**Table of shear modulus and mean nearest-neighbour distance for crystals that contain magnesium**

Below are shear modulus and mean nearest-neighbour distance of 17 crystals that contain magnesium. We calculated them with VASP at the r2SCAN level.

```
crystal             shear modulus (GPa)  mean nearest-neighbour distance (Å)
MgAl2O4 (spinel)                    109                               1.9194
Mg2Al3GaO8 (R-3m)                   102                               1.9274
SrMg3O4 (Pm-3m)                      94                               2.2840
MgRh (CsCl type)                     66                               2.6745
MgBi2O6 (P-42_1m)                    58                               2.0601
Mg4SiGe (P4/mmm)                     51                               2.7438
CaMg2As2 (P-3m1)                     41                               2.7276
MgAl (P4/mmm)                        37                               2.9692
Mg2InCuS4 (I-42m)                    23                               2.3780
CsMg4As2P (P4/mmm)                   22                               2.7787
MgS (zinc blende)                    22                               2.4477
MgS2 (C2/m)                          21                               2.2504
Mg4Se3S (P-43m)                      19                               2.5074
MgCdSeS (Pmm2)                       18                               2.5124
LaMg2Ag (Heusler)                    17                               3.1319
MgCd (R-3m)                          16                               3.0385
MgCdTe2 (P-3m1)                      12                               3.0015
```

The highest shear modulus in the table belongs to MgAl2O4, at 109 GPa. The lowest belongs to MgCdTe2, at 12 GPa. In this table, the shear modulus tends to drop as the mean nearest-neighbour distance rises. MgRh and MgS2 go against this tendency. MgRh has the larger mean nearest-neighbour distance (2.6745 Å against 2.2504 Å), but its shear modulus is higher (66 GPa against 21 GPa). Another exception is MgAl compared with Mg4Se3S. The larger mean nearest-neighbour distance belongs to MgAl, with 2.9692 Å versus 2.5074 Å for Mg4Se3S. The shear modulus of MgAl is still higher, at 37 GPa versus 19 GPa for Mg4Se3S. The mean shear modulus is 91 GPa for the 4 crystals that contain oxygen. It is 28 GPa for all other entries.